Calculations with PBEsol+D3(BJ) in GPAW were performed for 11 crystals of two elements, and the resulting band gaps are collected in the table below. The structures used here were obtained beforehand by relaxation with r2SCAN. The mean atomic mass in the table is not a result of the calculations but follows from the formula.

```
crystal    structure  mean atomic mass (u)  band gap (eV)
BeSe     zinc blende                  44.0            3.8
Ga2O3           C2/m                  37.5            2.3
TeO3            R-3c                  43.9            1.5
CdO2            Pa-3                  48.1            1.2
ZnSe        wurtzite                  72.2            1.2
InP      zinc blende                  72.9            0.5
Li3Bi          Fm-3m                  57.4            0.4
Bi2Te3          R-3m                 160.2            0.0
BeAu           P2_13                 103.0            0.0
BiSb             R3m                 165.4            0.0
Cd3P2          P-3m1                  79.8            0.0
```

A similar mean atomic mass does not imply a similar band gap: BeSe and TeO3, at 44.0 u and 43.9 u, have a band gap of 3.8 eV and 1.5 eV respectively. As a rule, the crystals with the higher mean atomic mass are those with the smaller band gap. BeSe and Ga2O3 run against this tendency. Although BeSe has the higher mean atomic mass (44.0 u, compared with 37.5 u for Ga2O3), its band gap of 3.8 eV is larger than the 2.3 eV of Ga2O3. Averaged over the 3 crystals that contain bismuth, the band gap is 0.1 eV, and averaged over the others, 1.3 eV.